How crystals of space group Cmmm that contain ruthenium differ in bulk modulus, shear modulus, volume per atom and formation energy

For 6 crystals of space group Cmmm that contain ruthenium, the bulk modulus, shear modulus, volume per atom and formation energy shown below come from calculations with PET-MAD-S 1.6, run in UPET.

| crystal | bulk modulus (GPa) | shear modulus (GPa) | volume per atom (Å³) | formation energy (eV/atom) |
|---|---|---|---|---|
| Al6Cu2Ru | 103.7 | 37.14 | 16.2 | -0.250 |
| Al7Ru | 101.1 | 55.48 | 14.9 | -0.209 |
| TaNb3Ru4 | 205.0 | 65.20 | 15.8 | -0.349 |
| Zr2NbRuN4 | 253.6 | 70.29 | 11.2 | -1.097 |
| Al2CuRu | 158.3 | 99.81 | 13.0 | -0.595 |
| TiAl5Ru6 | 198.5 | 103.89 | 13.5 | -0.750 |

Al7Ru tops the list for formation energy with -0.209 eV/atom, while Zr2NbRuN4 comes last with -1.097 eV/atom. As a rule, the bulk modulus falls as the formation energy rises in this table. The tendency has exceptions, among them TaNb3Ru4 and Al2CuRu. Although the formation energy of TaNb3Ru4 is higher, at -0.349 eV/atom against -0.595 eV/atom, its bulk modulus is higher: 205.0 GPa against 158.3 GPa.